# Crystals that contain silicon: minimum direct gaps

Using Quantum ESPRESSO with LDA, the minimum direct gaps were calculated for 11 crystals that contain silicon. The table below shows what came out. These calculations did not relax the structures themselves. The structures had already been relaxed with PBEsol. The mean atomic mass is not a result of the calculations. It follows directly from the chemical formula.

```
crystal           mean atomic mass (u)  minimum direct gap (eV)
SiO2 (P6_222)                     20.0                      5.5
TiSiO4 (P6_3mc)                   23.3                      4.1
Ca2SiO4 (I4/mmm)                  24.6                      5.0
Si4SnC5 (I-4m2)                   29.1                      1.2
Si3Ge3N8 (C2)                     29.6                      3.1
Zr3Si3N8 (R3)                     33.6                      2.4
In2Si2O7 (C2/m)                   36.2                      2.8
ZnCu2SiS4 (I-4)                   43.6                      1.5
HfIn2SiO7 (Cm)                    49.8                      2.7
SiGe (Cm)                         50.4                      0.6
LiSiBSe4 (I-4)                    51.7                      2.5
```

Among these crystals, the minimum direct gap is largest for SiO2, where it reaches 5.5 eV. It is smallest for SiGe, at 0.6 eV. As a rule, crystals with a higher mean atomic mass have a smaller minimum direct gap, though the rule does not hold in every case. One exception is given by HfIn2SiO7 and Si4SnC5, with values of mean atomic mass of 49.8 u and 29.1 u and values of minimum direct gap of 2.7 eV and 1.2 eV. Here the crystal with the higher mean atomic mass, HfIn2SiO7, has the larger minimum direct gap. HfIn2SiO7 and SiGe have nearly the same mean atomic mass, 49.8 u and 50.4 u, but their minimum direct gap differs clearly: 2.7 eV against 0.6 eV.